The table covers 14 crystals of three elements. Its columns give the longitudinal speed of sound and elastic constant C33, as calculated with PBE in CP2K.

\begin{tabular}{lrr}
\hline
crystal & longitudinal speed of sound (km/s) & C33 (GPa) \\
\hline
Al2AsN (P3m1) & 6.5 & 202.97 \\
InBP2 (R3m) & 5.7 & 228.26 \\
AlInO3 (R32) & 7.2 & 280.28 \\
Al2AsP (P3m1) & 6.6 & 155.36 \\
ZnIn2Se4 (I-4) & 3.2 & 45.57 \\
LiAlS2 (P3m1) & 5.6 & 53.80 \\
SiPbC2 (I-42d) & 6.2 & 239.00 \\
Pt2SiGe (P4/mmm) & 3.7 & 184.63 \\
ZrHfO4 (I-4m2) & 6.0 & 223.16 \\
AlB2P3 (I-4m2) & 9.6 & 262.68 \\
Hf2GeSn (R3m) & 3.8 & 169.47 \\
AlPO4 (I-4) & 5.0 & 62.43 \\
LiSbS2 (R-3m) & 4.6 & 67.03 \\
Ge3Sn2Pb3 (P3m1) & 2.9 & 65.76 \\
\hline
\end{tabular}

The longitudinal speed of sound ranges from 2.9 km/s for Ge3Sn2Pb3 to 9.6 km/s for AlB2P3. The table shows a tendency. The higher the longitudinal speed of sound, the higher the elastic constant C33, in most cases. The tendency does not hold for Al2AsP and InBP2. The longitudinal speed of sound of Al2AsP is higher: 6.6 km/s against 5.7 km/s. But its elastic constant C33 is lower: 155.36 GPa against 228.26 GPa. The table holds 3 crystals that contain germanium. The mean longitudinal speed of sound is 3.5 km/s for these and 6.0 km/s for the rest.